## Table of gap between filled and empty levels and maximum atomic spin moment for point defects in crystals that contain chlorine

This table covers 14 point defects in crystals that contain chlorine. For each crystal it gives the gap between filled and empty levels and maximum atomic spin moment. The values come from calculations with PBE, run in SIESTA 5.4.2. All structures had already been relaxed with PBEsol. This is a different method from the one used for the values.

```
crystal      crystal structure                                                             defect  gap between filled and empty levels (eV)  max. spin moment of an atom (μB)
CrH12IN4Cl2               C2/m                                         Br-doped, cell of 40 atoms                                       2.2                              2.80
NaCl                 rock salt                                       Cl vacancy, cell of 31 atoms                                       0.3                              0.12
CsCl                 CsCl type                                       Cl vacancy, cell of 31 atoms                                       0.0                              0.09
Na2MnCl4                  Pbam                         Cl vacancy (4-fold site), cell of 27 atoms                                       0.0                              4.56
Ba2BrClF2                 P4mm                                   H interstitial, cell of 25 atoms                                       1.7                              0.69
Ag5PS4Cl2                 Amm2                                         Br-doped, cell of 36 atoms                                       0.2                              0.29
PbClF                     Pmmn  Se-doped, −2% biaxial strain in the (100) plane, cell of 24 atoms                                       0.0                              0.42
BaPCl                       Cc                     12.5% S, −3% biaxial strain in the (001) plane                                       0.2                              0.26
BaCSNCl                 P2_1/m                                                             25% As                                       0.6                              0.50
K2PtCl6                  Fm-3m                                       Pt vacancy, cell of 35 atoms                                       0.0                              0.56
Ba2CuClO2                 R-3m                                         Cd-doped, cell of 24 atoms                                       0.1                              0.30
KZn2BCl2O3                 R32                                          S-doped, cell of 36 atoms                                       0.0                              0.83
Cs2NaCl3                 P-3m1                                       Na vacancy, cell of 23 atoms                                       0.0                              0.13
CaCl2                     Pnnm                                                            12.5% S                                       0.8                              0.86
```

The Cl vacancy in Na2MnCl4 has the largest maximum atomic spin moment in the table, at 4.56 μB. The Cl vacancy in CsCl has the smallest, at 0.09 μB. Sorting these crystals by gap between filled and empty levels gives no clear pattern in the maximum atomic spin moment.